**Minimum direct gaps of crystals that contain zirconium: calculated values**

I ran LDA calculations in GPAW for 21 crystals that contain zirconium, and the table gives their minimum direct gaps. The geometries come from a prior relaxation carried out with PBEsol. Unlike the other columns, the mean atomic mass follows from the formula alone and needs no calculation.

| crystal | minimum direct gap (eV) | mean atomic mass (u) |
|---|---|---|
| ZrWO5 (I4mm) | 1.298 | 51 |
| ZrTiPb2O6 (P4/mmm) | 1.597 | 65 |
| ZrTiSnPbO6 (Pmm2) | 2.135 | 56 |
| Mg2ZrSnO6 (I4/m) | 2.181 | 35 |
| ZrSnPb2O6 (Pmm2) | 2.329 | 72 |
| Ba2ZrTiO6 (P4mm) | 2.405 | 51 |
| ZrHf2GeO8 (P2/m) | 2.476 | 54 |
| ZrHfPb2O6 (I4mm) | 2.532 | 78 |
| ZrTiGePbO6 (Pmm2) | 2.685 | 51 |
| CaZrTiPbO6 (Pmm2) | 2.958 | 48 |
| BaZrO3 (I4/mcm) | 3.100 | 55 |
| BaZrAl2O6 (Imm2) | 3.220 | 38 |
| BaSrZr2O6 (Cmmm) | 3.288 | 50 |
| BaSrZr2O6 (Pmm2) | 3.446 | 50 |
| BaSrZr2O6 (Amm2) | 3.456 | 50 |
| BaZr2PbO6 (Pmm2) | 3.514 | 62 |
| ZrHf3O8 (Pmmm) | 3.552 | 63 |
| BaZrHfPbO6 (Pmmm) | 3.568 | 71 |
| SrZrO3 (Pnma) | 3.595 | 45 |
| ZrHf3O8 (P-4m2) | 4.118 | 63 |
| Ba2ZrSnO6 (Fm-3m) | 4.136 | 58 |

There is no clear trend linking the mean atomic mass to the minimum direct gap in these results. Crystals that contain titanium (5 of them) average 2.356 eV in minimum direct gap, while the others average 3.113 eV.